Here are the calculated elastic constant C13, elastic constant C33 and density of 15 crystals of space group P-4m2. Method: MACE-MPA-0, run in MACE 0.3.16. Mean atomic masses come from the formulas, not from the calculations.

| crystal | mean atomic mass (u) | C13 (GPa) | C33 (GPa) | density (g/cm³) |
|---|---|---|---|---|
| RbCaInP2 | 60 | 13.8 | 44 | 2.9 |
| Si3Sn | 51 | 59.3 | 107 | 3.5 |
| TiAlN2 | 26 | 142.1 | 225 | 3.8 |
| RbScCuN2 | 44 | 22.5 | 93 | 3.8 |
| Sc2AlInN4 | 36 | 120.4 | 136 | 4.3 |
| CsYCdN2 | 72 | 16.8 | 56 | 4.7 |
| Zn3CdTe2Se2 | 90 | 39.5 | 62 | 5.3 |
| V2CoNiSi2 | 46 | 145.0 | 267 | 5.6 |
| AlIn2TlSb4 | 119 | 34.9 | 55 | 5.6 |
| ZrHfO4 | 56 | 59.3 | 276 | 8.0 |
| MnFeCo2Ni4 | 58 | 150.3 | 260 | 8.5 |
| TiCo3Rh3Mo | 79 | 174.7 | 339 | 9.9 |
| LiMg2In2Ir3 | 108 | 104.4 | 165 | 10.9 |
| Fe4Ni7Pt5 | 101 | 170.5 | 304 | 13.0 |
| Nb2Co3Pt3 | 118 | 193.3 | 388 | 13.8 |

In elastic constant C33, RbCaInP2 sits at the bottom with 44 GPa. Nb2Co3Pt3 sits at the top with 388 GPa. The elastic constant C33 and the elastic constant C13 mostly go together: a higher elastic constant C33 usually means a higher elastic constant C13. Not all crystals follow this. ZrHfO4 has a higher elastic constant C33 than TiAlN2, 276 GPa against 225 GPa. Its elastic constant C13, 59.3 GPa, is still lower than the 142.1 GPa of TiAlN2.